For 10 sheets that contain arsenic, the minimum direct gap and electron affinity were computed at the HSE06@PBE level with GPAW. The table gives the results. Before these calculations, all structures were relaxed with a different method, r2SCAN+D3(BJ).

| crystal | form | minimum direct gap (eV) | electron affinity (eV) |
|---|---|---|---|
| As2O3 | 3 layers | 4.8 | 1.85 |
| SbAsO4 | single layer | 5.1 | 2.40 |
| As2S3 | single layer | 3.3 | 3.29 |
| B2AsN | single layer | 2.2 | 3.54 |
| GeAs | 2 layers | 1.6 | 3.61 |
| GeAsSe | 3 layers | 2.6 | 3.62 |
| AsPO4 | single layer | 6.4 | 3.69 |
| AsPTe3 | single layer | 1.1 | 3.95 |
| As2Te3 | 2 layers | 1.0 | 4.03 |
| As2Se3 | single layer | 1.4 | 4.14 |

The electron affinity and the minimum direct gap tend to move in opposite directions. Where the electron affinity is larger, the minimum direct gap is mostly smaller. Compare AsPO4 and As2S3: the electron affinity is 3.69 eV for AsPO4 and 3.29 eV for As2S3, while the minimum direct gap is 6.4 eV and 3.3 eV. Against the tendency, the minimum direct gap of AsPO4 is larger. GeAsSe and AsPO4 have nearly the same electron affinity, 3.62 eV and 3.69 eV, but clearly different minimum direct gaps, 2.6 eV and 6.4 eV. Averaged over the 3 crystals that contain oxygen, the electron affinity is 2.65 eV. The remaining crystals average 3.74 eV. As2Se3 reaches the largest electron affinity in the table (4.14 eV), while As2O3 has the smallest (1.85 eV).